7 crystals that contain selenium with their density and volume per atom, calculated with SevenNet-l3i5+D3(BJ) in SevenNet 0.13.0. Mean atomic mass: from the formula, not from the calculations.

```
crystal,structure,mean atomic mass (u),density (g/cm³),volume per atom (Å³)
Mo2SeS3,Pm,61.2,5.655,17.962
WSeS,P-6m2,98.3,8.833,18.477
Mo4Se7S,R3m,80.7,6.869,19.515
Sn2SeS3,Cm,68.8,4.843,23.575
SrSbSe2F,P4/nmm,77.3,5.422,23.665
KNa3Se2,P-4m2,44.3,2.618,28.118
Ga3In5Te3Se5,Cm,97.6,5.388,30.066
```

On the whole, the larger the volume per atom, the lower the density. Against the trend, WSeS has a larger volume per atom than Mo2SeS3, 18.477 Å³ against 17.962 Å³, while its density of 8.833 g/cm³ is higher than the 5.655 g/cm³ of Mo2SeS3. WSeS is denser than Mo2SeS3 despite its larger volume per atom, because its atoms are heavier on average: 98.3 u against 61.2 u. Density is highest for WSeS (8.833 g/cm³) and lowest for KNa3Se2 (2.618 g/cm³). Averaged over the 4 crystals that contain sulfur, density is 6.550 g/cm³. The remaining crystals average 4.476 g/cm³.